Calculated maximum atomic spin moment and formation energy of crystals of space group P-1

I calculated the maximum atomic spin moment and formation energy for 9 crystals of space group P-1 with PBE+U, using VASP, and list the results below.

| crystal | max. spin moment of an atom (μB) | formation energy (eV/atom) |
|---|---|---|
| La5CoRe3O16 | 2.6 | -2.957 |
| Zr2V6PbO18 | 1.1 | -2.513 |
| Ni5Ag2Ge4O14 | 1.8 | -1.475 |
| Ba3V2P4O18 | 0.0 | -2.944 |
| NiAg2Mo2O8 | 1.8 | -1.503 |
| Rb4CoO3 | 2.5 | -1.345 |
| BaV3FeO10 | 4.2 | -2.380 |
| Ba2VMn2F12 | 4.6 | -3.438 |
| KMnSe2O8 | 3.9 | -1.517 |

The formation energy and the maximum atomic spin moment do not follow each other in any clear way here. Of all entries, Rb4CoO3 shows the highest formation energy (-1.345 eV/atom) and Ba2VMn2F12 the lowest (-3.438 eV/atom). Among the 4 entries that contain vanadium, the formation energy averages -2.819 eV/atom. The remaining crystals average -1.759 eV/atom.